Calculated mean nearest-neighbour distance and density of states near the Fermi level of crystals of space group Imm2

Calculations with PBEsol in VASP 6.6.1 provided the mean nearest-neighbour distance and density of states near the Fermi level for the 16 crystals of space group Imm2 in the following table. The column of mean atomic mass derives from the chemical formula rather than from the calculations.

```
crystal	mean nearest-neighbour distance (Å)	mean atomic mass (u)	DOS within 0.2 eV of the Fermi level (states/eV per atom)
NiSi2P3	2.198	35	0.234
TaNbC2	2.256	74	0.810
CuAuSn2	2.641	124	0.311
FeNiPt	2.556	103	0.860
TiMoSi2	2.564	50	0.416
CoNiMoSi6	2.327	42	0.285
NbCrMoN3	2.069	47	0.459
Zn4CuO5	1.957	41	0.398
Au2GeS3	2.319	94	0.249
SrRu2SnO6	2.053	50	0.644
SrAl2In2	2.859	74	0.251
Si3Ge4Sn2C	2.352	62	0.116
NiPt	2.567	127	1.586
Cd2SnTeSe2	2.872	105	0.224
TiTaNbC3	2.183	60	0.316
HfTaSnO6	2.141	64	0.108
```

For mean nearest-neighbour distance, the extremes are Cd2SnTeSe2 with 2.872 Å and Zn4CuO5 with 1.957 Å. Where the mean atomic mass is higher, the mean nearest-neighbour distance is in most cases larger too.

For TaNbC2 and TiMoSi2, the tendency is reversed. Although TaNbC2 has the higher mean atomic mass (74 u against 50 u), its mean nearest-neighbour distance of 2.256 Å is smaller than that of TiMoSi2, 2.564 Å. In the data for HfTaSnO6 and CoNiMoSi6, too, the tendency does not hold. The mean atomic mass is higher for HfTaSnO6 (64 u) than for CoNiMoSi6 (42 u), yet the mean nearest-neighbour distance of HfTaSnO6 is smaller, with 2.141 Å against 2.327 Å.